For 11 crystals of space group Im-3m we list here the Young's modulus, density, volume per atom and bulk modulus, which were obtained from calculations with PET-MAD-S 1.6, carried out in UPET.

\begin{tabular}{lrrrr}
\hline
crystal & Young's modulus (GPa) & density (g/cm³) & volume per atom (Å³) & bulk modulus (GPa) \\
\hline
Li7Mg & 14.40 & 0.716 & 21.1 & 13.9 \\
Cs4Sn3PbI12 & 19.81 & 4.440 & 49.0 & 15.4 \\
LiMg7 & 45.91 & 1.671 & 22.0 & 35.3 \\
Y3BiCl12 & 37.80 & 2.500 & 37.4 & 38.1 \\
Mg3ScAg4 & 78.20 & 6.111 & 18.7 & 70.1 \\
Lu3ScAg4 & 87.54 & 9.670 & 21.5 & 72.1 \\
Mg4Ag3Au & 81.79 & 7.233 & 17.7 & 73.1 \\
MgSc3Ag4 & 78.24 & 6.214 & 19.7 & 73.5 \\
Al3GaF12 & 187.10 & 3.257 & 12.1 & 129.3 \\
Al4Rh3Ru & 286.02 & 8.102 & 13.3 & 184.7 \\
Ti3W5 & 165.21 & 13.805 & 16.0 & 207.5 \\
\hline
\end{tabular}

- Among these crystals the bulk modulus is highest for Ti3W5, at 207.5 GPa, and lowest for Li7Mg, at 13.9 GPa.
- The Young's modulus broadly follows the bulk modulus, so that crystals whose bulk modulus is higher tend to have a Young's modulus that is higher too.
- A departure from this tendency is seen for MgSc3Ag4 and Lu3ScAg4. Of the two, MgSc3Ag4 has the higher bulk modulus, 73.5 GPa compared with 72.1 GPa, whereas its Young's modulus, 78.24 GPa, is lower than the 87.54 GPa of Lu3ScAg4.